**Crystals that contain hafnium: Fermi velocity, maximum zone-centre phonon frequency without LO shift and formation energy**

The table below lists the Fermi velocity, maximum zone-centre phonon frequency without LO shift and formation energy of 9 crystals that contain hafnium, calculated with PBEsol in Quantum ESPRESSO.

| crystal | structure | mean Fermi velocity (×10⁵ m/s) | max. phonon at Γ, no LO shift (cm⁻¹) | formation energy (eV/atom) |
|---|---|---|---|---|
| Zr3Hf | Cu3Au type | 4.62 | 179.7 | 0.04 |
| HfAlC2 | P4/mmm | 4.41 | 656.8 | -0.08 |
| Hf2ZnSi | P4/mmm | 4.94 | 281.0 | -0.35 |
| HfNbC2 | P-3m1 | 5.30 | 641.0 | -0.36 |
| HfInAu2 | Heusler | 8.00 | 128.4 | -0.44 |
| HfMoC | P3m1 | 2.19 | 635.7 | -0.48 |
| ZrHfGe2 | P4/mmm | 4.22 | 254.6 | -0.73 |
| HfNbC2 | P4/mmm | 7.11 | 636.7 | -0.83 |
| HfAlPd2 | Heusler | 4.70 | 241.4 | -0.84 |

Plotting the maximum zone-centre phonon frequency without LO shift against the Fermi velocity for these entries gives no recognizable trend.